Point defects in crystals that contain cadmium: substitution energy and density of states near the Fermi level

Below are PBEsol results for 14 point defects in crystals that contain cadmium. The calculations were run in the unnamed code and give the substitution energy and density of states near the Fermi level of each crystal.

```
crystal,crystal structure,defect,substitution energy (eV),DOS within 0.4 eV of the Fermi level (states/eV per atom)
CdSnSb2,R3m,"S-doped, cell of 28 atoms",-0.01,0.30
Cd3Te2Se,C2,"Bi-doped, cell of 24 atoms",1.83,0.15
LaCd2Ru2B,P4/mmm,"Ag-doped, cell of 24 atoms",0.26,0.55
CdSe,rock salt,"Ag-doped, cell of 32 atoms",1.17,0.33
Cd4TeS3,R-3m,"In-doped, cell of 32 atoms",-0.10,0.13
CdCu2SnTe2Se2,Fmm2,"As-doped, cell of 32 atoms",0.57,0.27
EuCd2As2,P-3m1,"Ba-doped, cell of 30 atoms",0.14,0.50
Cd4SeS3,R-3m,"As-doped, cell of 32 atoms",1.93,0.21
LiCdPt6,P4/mmm,"Ni-doped, cell of 32 atoms",0.54,0.80
Cd3SeS2,P-3m1,"N-doped, cell of 24 atoms",3.58,0.34
Zn3CdAg3Sn,Pmm2,"Sb-doped, cell of 32 atoms",0.26,0.31
LiZn3CdPt3,P-4m2,"Na-doped, cell of 32 atoms",1.38,0.33
CdO,rock salt,"S-doped, cell of 32 atoms",1.74,0.20
ZnCdO2,R-3m,"In-doped, cell of 28 atoms",-0.46,0.04
```

Of all crystals listed, Ni-doped LiCdPt6 has the highest density of states near the Fermi level (0.80 states/eV per atom). In-doped ZnCdO2 has the lowest density of states near the Fermi level (0.04 states/eV per atom). No clear trend links the substitution energy to the density of states near the Fermi level here. Of the crystals listed, 3 contain tellurium. These have a mean density of states near the Fermi level of 0.18 states/eV per atom, compared with 0.36 states/eV per atom for the remainder. All defects are neutral. Their energies refer to atoms exchanged with the pure elements.